**Films with (100) faces that contain nickel: density of states near the Fermi level and work function**

The table below lists the density of states near the Fermi level and work function of 14 films with (100) faces that contain nickel, all calculated with r2SCAN in VASP 6.6.1. The geometries were taken from an earlier relaxation performed with PBE.

```
crystal          crystal structure                     film  DOS within 0.2 eV of the Fermi level (states/eV per atom)  work function (eV)
LaNi2P2(100)                I4/mmm                    6.0 Å                                                        0.8               3.895
InNi2Bi(100)                Pmn2_1                    4.1 Å                                                        0.7               4.081
FeNi2(100)                  I4/mmm                    5.0 Å                                                        1.1               4.352
YNi2B2C(100)                I4/mmm                    3.5 Å                                                        0.5               4.353
NbNi3(100)                  I4/mmm                    3.6 Å                                                        1.4               4.532
NiCu6(100)                    C2/m                    8.4 Å                                                        0.4               4.545
NiIrSi2(100)                Pmn2_1                    3.5 Å                                                        0.7               4.627
NiPtSi2(100)                Pmn2_1                    3.5 Å                                                        0.6               4.646
Co2NiIr(100)                     –  10 Å, Co at the surface                                                        1.0               4.681
Ni2Si(100)                    Pnma                    7.5 Å                                                        0.6               4.714
NiPdSi2(100)                Pmn2_1                    3.4 Å                                                        0.4               4.734
NiPtSiGe(100)                 P2_1                    9.7 Å                                                        0.4               4.794
Co3Ni2Si10(100)               C2/m                   11.0 Å                                                        0.3               4.992
CoNi2Si6(100)               I4/mmm                    7.6 Å                                                        0.3               4.998
```

Crystals with a higher density of states near the Fermi level tend to have a smaller work function, although the trend is not without exceptions. Co2NiIr(100) and YNi2B2C(100) run counter to this tendency. Co2NiIr(100) has the higher density of states near the Fermi level of the two, 1.0 states/eV per atom against 0.5 states/eV per atom, but a larger work function, 4.681 eV against 4.353 eV. Averaged over the 7 crystals that contain silicon, the density of states near the Fermi level is 0.5 states/eV per atom. The remaining crystals average 0.8 states/eV per atom.